I calculated the band gaps for 9 crystals that contain arsenic with r2SCAN+D3(BJ), using GPAW, and put the results in the table below. The atomic positions and cells were relaxed with PBEsol first, and the calculations here were run on those structures. The mean atomic mass column comes straight from the formula, not from the calculations.

```
crystal       structure  band gap (eV)  mean atomic mass (u)
BiAs        zinc blende          0.000                   142
Cd3BiAs2P         P-6m2          0.000                   104
In2AsP             P3m1          0.579                    84
Cd2AsCl            P3m1          0.000                    84
Ga3SbAs2           Imm2          0.594                    80
Li2AlAuAs2          R3m          0.000                    65
Ga2AsP            F-43m          1.467                    61
AlAs        zinc blende          1.818                    51
Al3As2N           I-4m2          0.697                    41
```

Crystals with a larger band gap mostly have a lower mean atomic mass, though not in every case. In2AsP doesn't fit that tendency. Its band gap is larger than that of Li2AlAuAs2 (0.579 eV against 0.000 eV), yet its mean atomic mass is higher (84 u against 65 u).